In this table, 16 films that contain cobalt appear with their density of states near the Fermi level and net spin moment per atom. None of the numbers were measured. All were calculated with PBEsol in VASP.

| crystal | crystal structure | film | DOS within 0.2 eV of the Fermi level (states/eV per atom) | net moment per atom (μB) |
|---|---|---|---|---|
| AlCo3Ru2(001) | – | 12 Å, Al at the surface | 1.349 | 0.288 |
| Co3Rh(311) | Cu3Au type | 4.3 Å | 1.279 | 1.617 |
| CoPd(100) | Pmmn | 6.6 Å | 1.124 | 1.142 |
| ThCo2Sn2(100) | P4/nmm | 6.6 Å | 1.091 | 0.114 |
| CoCu(11-20) | R-3m | 7.4 Å | 1.081 | 0.810 |
| MnFeCo2Ni2Pt2(110) | – | 8 Å, Fe at the surface | 1.040 | 1.474 |
| FeCo2(001) | Cmcm | 8.1 Å | 1.035 | 1.933 |
| Fe5Co2Ni3(110) | P2/m | 4.3 Å | 1.032 | 1.893 |
| MnCo2WP2(100) | Pmn2_1 | 7.1 Å | 0.909 | 0.438 |
| CaCo2P2(100) | I4/mmm | 3.8 Å | 0.907 | 0.000 |
| CoCuAg(001) | – | 11 Å, Ag at the surface | 0.844 | 0.538 |
| MnCoSn(11-20) | P6_3/mmc | 8.6 Å | 0.811 | 1.399 |
| HfCo(110) | CsCl type | 13.2 Å | 0.809 | 0.138 |
| FeCoB2(100) | I-4m2 | 5.8 Å | 0.705 | 0.385 |
| FeCo(110) | CsCl type | 15.8 Å | 0.696 | 2.226 |
| KMnCoAs2(100) | I-4m2 | 7.6 Å | 0.396 | 0.601 |

In this table, net spin moment per atom and density of states near the Fermi level show no clear relation. Averaged over the 4 crystals that contain manganese, the density of states near the Fermi level is 0.789 states/eV per atom, against 0.996 states/eV per atom for the rest. Of all entries, AlCo3Ru2(001) has the highest density of states near the Fermi level (1.349 states/eV per atom) and KMnCoAs2(100) the lowest (0.396 states/eV per atom).